**The lattice parameter a and density of crystals of space group P4/mbm that contain carbon, calculated**

Calculated values of lattice parameter a and density follow for 6 crystals of space group P4/mbm that contain carbon. Method: PBEsol. Program: VASP. The column of mean atomic mass needs no calculation, only the formula.

| crystal | a (Å) | density (g/cm³) | mean atomic mass (u) |
|---|---|---|---|
| Pb2CBr2O3 | 8.28 | 6.790 | 79 |
| Mo3C2 | 6.07 | 9.601 | 62 |
| LaB2C2 | 5.38 | 5.410 | 37 |
| YB2C2 | 5.33 | 4.481 | 27 |
| LuB2C2 | 5.30 | 7.706 | 44 |
| ScB2C2 | 5.26 | 3.384 | 18 |

The smallest lattice parameter a is that of ScB2C2, 5.26 Å. The largest is that of Pb2CBr2O3, 8.28 Å. On the whole, the lattice parameter a is larger where the mean atomic mass is higher.

One exception: LuB2C2 has a higher mean atomic mass than LaB2C2, 44 u against 37 u, but a smaller lattice parameter a, 5.30 Å against 5.38 Å. In the series ScB2C2 5.26 Å, YB2C2 5.33 Å, LaB2C2 5.38 Å, one element moves down a group and the lattice parameter a rises at each step.